For 11 crystals that contain nickel, we calculated the volume per atom, Poisson's ratio and transverse speed of sound. The calculations used PET-OMat-S and were carried out in UPET 0.3.1.

| crystal | structure | volume per atom (Å³) | Poisson's ratio | transverse speed of sound (km/s) |
|---|---|---|---|---|
| Zr4Ni3PdSn4 | P-43m | 19.93 | 0.27 | 2.904 |
| FeNiSi2 | P2_1 | 11.04 | 0.27 | 4.136 |
| ScNi2 | cubic Laves | 13.65 | 0.30 | 3.139 |
| Ti4Ni4PtSi2Ge | Pm | 13.86 | 0.32 | 3.018 |
| NiMoSi2 | P2_1 | 13.16 | 0.32 | 3.288 |
| Al6Ni4CuPt | Pm | 12.69 | 0.33 | 2.891 |
| NiPd | P4/mmm | 13.17 | 0.33 | 2.513 |
| NiRuSi | P-62m | 12.51 | 0.36 | 2.781 |
| Ni3Cu3Sb2 | Pmm2 | 13.70 | 0.37 | 2.018 |
| NiCuAgSn | Pmm2 | 15.48 | 0.40 | 1.544 |
| InNi2Sb | Immm | 16.32 | 0.48 | 0.741 |

Crystals with a higher Poisson's ratio tend to have a lower transverse speed of sound. Compare NiMoSi2 with Zr4Ni3PdSn4. The Poisson's ratio is 0.32 for NiMoSi2 and 0.27 for Zr4Ni3PdSn4. The transverse speed of sound is 3.288 km/s for NiMoSi2 and 2.904 km/s for Zr4Ni3PdSn4. So NiMoSi2 has the higher Poisson's ratio but the higher transverse speed of sound.